**Elastic constant C11, elastic constant C12, elastic constant C33 and Poisson's ratio across crystals of space group P3m1 that contain tin**

Here we have 9 crystals of space group P3m1 that contain tin, and for each one the table lists the elastic constant C11, elastic constant C12, elastic constant C33 and Poisson's ratio, which we calculated with PBEsol in the unnamed code.

| crystal | C11 (GPa) | C12 (GPa) | C33 (GPa) | Poisson's ratio |
|---|---|---|---|---|
| NiAuPdSn | 133.85 | 127.32 | 224 | 0.447 |
| AuPd2Sn | 129.95 | 113.20 | 206 | 0.442 |
| AuPdSnSb | 136.75 | 96.90 | 185 | 0.371 |
| InNiAuSn | 139.34 | 92.58 | 195 | 0.352 |
| InAu2SnSb | 82.66 | 69.38 | 84 | 0.457 |
| Si3Sn | 128.47 | 52.52 | 169 | 0.264 |
| CdSn2Se2S | 96.35 | 45.62 | 81 | 0.325 |
| Si3Ge3Sn2 | 115.57 | 45.32 | 145 | 0.258 |
| Si2Ge3Sn | 127.38 | 39.89 | 145 | 0.237 |

Among these crystals, InAu2SnSb has the highest Poisson's ratio, 0.457, while Si2Ge3Sn has the lowest, 0.237. If you sort by Poisson's ratio, you'll see that the elastic constant C12 mostly goes up along with it, so a higher Poisson's ratio tends to come with a higher elastic constant C12. Not every crystal fits, though. InAu2SnSb has a Poisson's ratio of 0.457 against 0.442 for AuPd2Sn, but its elastic constant C12, at 69.38 GPa, is lower than the 113.20 GPa of AuPd2Sn. Take the 3 crystals that contain silicon. Their mean Poisson's ratio is 0.253. For the remaining crystals it's 0.399.

Calculations of this kind do not show whether all of these crystals can be made, and some of them exist only on paper.